The following table gives the calculated minimum direct gap and ionisation energy of 13 single layers. The calculations were carried out with revPBE in SIESTA 5.4.2.

```
crystal  minimum direct gap (eV)  ionisation energy (eV)
V2O5                       1.804                    8.50
PtO2                       2.108                    7.09
MoO2                       1.687                    6.65
ZrNCl                      2.083                    6.56
ZrSnS4                     0.821                    6.48
SbBrO                      1.880                    6.43
ZrBrN                      1.988                    6.11
AlHO2                      4.748                    5.81
MoS2                       1.634                    5.74
V2Sn3O8                    2.450                    5.51
MoSe2                      1.362                    5.25
ZrIN                       1.806                    4.98
MoTe2                      0.972                    4.71
```

No clear relation between the minimum direct gap and the ionisation energy can be discerned in this table. Of the crystals listed, 6 contain oxygen. Their mean minimum direct gap is 2.446 eV, against 1.524 eV for the others. Although V2O5 and ZrIN hardly differ in the minimum direct gap, at 1.804 eV and 1.806 eV, a clear difference is seen in the ionisation energy, at 8.50 eV and 4.98 eV.